# Crystals of the Cu3Au type: calculated minimum optical phonon frequency, lattice parameter a and longitudinal speed of sound

For 13 crystals of the Cu3Au type, the minimum optical phonon frequency, lattice parameter a and longitudinal speed of sound were determined by calculation. The method was PBEsol and the code was VASP.

| crystal | min. optical phonon at Γ (cm⁻¹) | a (Å) | longitudinal speed of sound (km/s) |
|---|---|---|---|
| GaAu3 | 42.9 | 4.060 | 3.157 |
| AlIn3 | 55.0 | 4.549 | 2.942 |
| ZnAu3 | 69.7 | 4.021 | 3.354 |
| CdAu3 | 74.8 | 4.124 | 3.271 |
| LuIn3 | 89.5 | 4.526 | 3.305 |
| Co3Au | 98.9 | 3.642 | 5.268 |
| TiPt3 | 106.6 | 3.898 | 4.953 |
| Cu3Sn | 107.8 | 3.812 | 4.540 |
| TaRu3 | 126.1 | 3.855 | 5.956 |
| AlPd3 | 128.8 | 3.848 | 5.238 |
| NiW3 | 152.1 | 3.864 | 4.871 |
| Cu3Pd | 154.3 | 3.657 | 5.014 |
| TiNi3 | 204.8 | 3.558 | 6.566 |

Of the crystals considered, TiNi3 has the highest minimum optical phonon frequency, at 204.8 cm⁻¹, whereas GaAu3 has the lowest, at 42.9 cm⁻¹. On the whole, the data show a positive tendency, with a higher longitudinal speed of sound mostly found alongside a higher minimum optical phonon frequency. Comparing NiW3 with Co3Au illustrates a departure from the trend. With a minimum optical phonon frequency of 152.1 cm⁻¹ against 98.9 cm⁻¹, NiW3 might be expected to follow the pattern, yet its longitudinal speed of sound of 4.871 km/s is lower than the 5.268 km/s found for Co3Au. A further exception is found for Cu3Pd and TaRu3: Cu3Pd has the higher minimum optical phonon frequency of the two (154.3 cm⁻¹ against 126.1 cm⁻¹), yet its longitudinal speed of sound (5.014 km/s) is lower than that of TaRu3 (5.956 km/s). The 4 crystals that contain gold have a mean minimum optical phonon frequency of 71.6 cm⁻¹, compared with 125.0 cm⁻¹ for the remainder.